Results for crystals of four elements: longitudinal speed of sound, Poisson's ratio, Debye temperature and net spin moment per atom

I've put the longitudinal speed of sound, Poisson's ratio, Debye temperature and net spin moment per atom of 8 crystals of four elements into the table below. The figures come from PBEsol calculations run in the unnamed plane-wave code.

| crystal | structure | longitudinal speed of sound (km/s) | Poisson's ratio | elastic Debye temperature (K) | net moment per atom (μB) |
|---|---|---|---|---|---|
| CaCoNiGe2 | I-4m2 | 5.19 | 0.277 | 380.3 | 0.15 |
| MnCdC2O6 | R-3 | 5.97 | 0.335 | 451.3 | 0.50 |
| MnFeNi5Pt | Pmmm | 5.78 | 0.289 | 463.9 | 1.21 |
| Ba2RuSnO6 | Fm-3m | 6.16 | 0.255 | 492.4 | 0.21 |
| MnFeC2O6 | R32 | 6.61 | 0.345 | 503.8 | 0.90 |
| BaSrMn2O6 | Fm-3m | 7.27 | 0.237 | 628.0 | 0.60 |
| ZrTiMo2N4 | P3m1 | 8.56 | 0.238 | 763.2 | 0.05 |
| TiCrCN | P4/mmm | 9.19 | 0.226 | 871.1 | 0.30 |

On the whole, crystals with a higher longitudinal speed of sound also have a higher Debye temperature, though not without exceptions. There are exceptions, such as MnCdC2O6 compared with MnFeNi5Pt. The longitudinal speed of sound is higher for MnCdC2O6, at 5.97 km/s rather than 5.78 km/s, and yet the Debye temperature is lower, at 451.3 K rather than 463.9 K. Of all the crystals here, TiCrCN has the highest Debye temperature (871.1 K) and CaCoNiGe2 the lowest (380.3 K).